Crystals of space group R-3m: calculated volume per atom and density of states near the Fermi level

For 9 crystals of space group R-3m, the volume per atom and density of states near the Fermi level were calculated with PBE using VASP 6.6.1, and the results are collected in the table.

```
crystal     volume per atom (Å³)  DOS within 0.2 eV of the Fermi level (states/eV per atom)
TiPt                       15.96                                                       1.35
TaWSi2                     16.46                                                       0.75
Li2ScTaCo4                 12.79                                                       0.74
Al4CoMo                    16.52                                                       0.57
InNi                       16.67                                                       0.53
NiCu5                      14.10                                                       0.51
GaPd3BiS2                  19.50                                                       0.43
Sn4P3                      23.89                                                       0.32
Ge3Sn2                     28.78                                                       0.07
```

Of the crystals in the table, Ge3Sn2 had the largest volume per atom, at 28.78 Å³, and Li2ScTaCo4 the smallest volume per atom, at 12.79 Å³. A larger volume per atom tended to go with a lower density of states near the Fermi level in this set. The tendency did not hold for TiPt and Li2ScTaCo4. Although the volume per atom of TiPt was larger (15.96 Å³, compared with 12.79 Å³), its density of states near the Fermi level came out higher (1.35 states/eV per atom, compared with 0.74 states/eV per atom). Volumes calculated with PBE are usually slightly larger than measured, so the densities reported here were likely slightly low.